The table lists the electron affinity, band gap, mean nearest-neighbour distance and ionisation energy of 13 films that contain aluminium, calculated with r2SCAN in VASP.

```
crystal,crystal structure,film,electron affinity (eV),band gap (eV),mean nearest-neighbour distance (Å),ionisation energy (eV)
AlTlAsP(11-20),P3m1,6.2 Å,4.7,0.7,2.4403,5.401
Al2InP3(11-20),P3m1,8.0 Å,4.1,1.8,2.3624,5.830
Al3GaBiAs3(11-20),R3m,6.2 Å,4.8,0.3,2.4806,5.096
GaAlN2(100),Pca2_1,5.4 Å,3.2,2.6,1.8066,5.829
Al2O3(11-20),R3m,10.6 Å,2.8,4.1,1.8021,6.959
Al2AsP(11-20),R3m,5.9 Å,5.0,0.6,2.3596,5.652
AlN(10-10),P6_3/mmc,11.4 Å,2.4,2.4,1.8836,4.804
AlInP2(110),I-42d,4.0 Å,3.6,2.4,2.3426,6.002
InAlN2(11-20),R3m,9.9 Å,4.1,1.2,1.9153,5.300
ScAl2GaO6(10-10),P-3m1,10.9 Å,3.2,3.0,1.8732,6.235
GaAlAs2(11-20),R3m,8.1 Å,4.0,1.4,2.4323,5.444
AlIn2P2N(11-20),P3m1,5.8 Å,4.4,0.9,2.2268,5.282
AlGa3As3P(010),Cm,9.9 Å,4.2,1.1,2.3899,5.374
```

Of all entries, Al3GaBiAs3(11-20) has the largest mean nearest-neighbour distance, at 2.4806 Å, while Al2O3(11-20) has the smallest, at 1.8021 Å. Crystals with a larger band gap mostly have a smaller mean nearest-neighbour distance. Al2InP3(11-20) goes against this: its band gap is larger than that of AlIn2P2N(11-20) (1.8 eV against 0.9 eV), yet its mean nearest-neighbour distance is larger (2.3624 Å against 2.2268 Å).